**Refractive index, density and transverse speed of sound of crystals that contain magnesium**

Calculations with PBEsol in VASP yielded the refractive index, density and transverse speed of sound of 7 crystals that contain magnesium, which are listed below.

```
crystal,long-wavelength refractive index,density (g/cm³),transverse speed of sound (km/s)
MgZn3O4 (Pm-3m),2.200,6.108,3.67
Mg2Al3GaO8 (R-3m),1.799,3.982,4.84
MgZnAl4O8 (F-43m),1.809,4.067,5.00
Mg2AlAgSe4 (I-42m),2.413,4.129,1.98
Mg3ZnCd2Se3S3 (P31m),2.361,3.958,2.11
Mg4ZnO5 (I4/m),1.881,4.280,5.14
Mg5Se4S (Immm),2.530,3.970,3.41
```

For most of the crystals, a higher refractive index goes together with a lower transverse speed of sound. Not all crystals follow this pattern. The refractive index is higher for Mg4ZnO5 (1.881) than for Mg2Al3GaO8 (1.799), whereas the transverse speed of sound of Mg4ZnO5 (5.14 km/s) is higher than that of Mg2Al3GaO8 (4.84 km/s). The transverse speed of sound is highest for Mg4ZnO5 (5.14 km/s) and lowest for Mg2AlAgSe4 (1.98 km/s).

The present calculations give no indication of whether every crystal considered can be synthesised. Some exist only as hypothetical structures.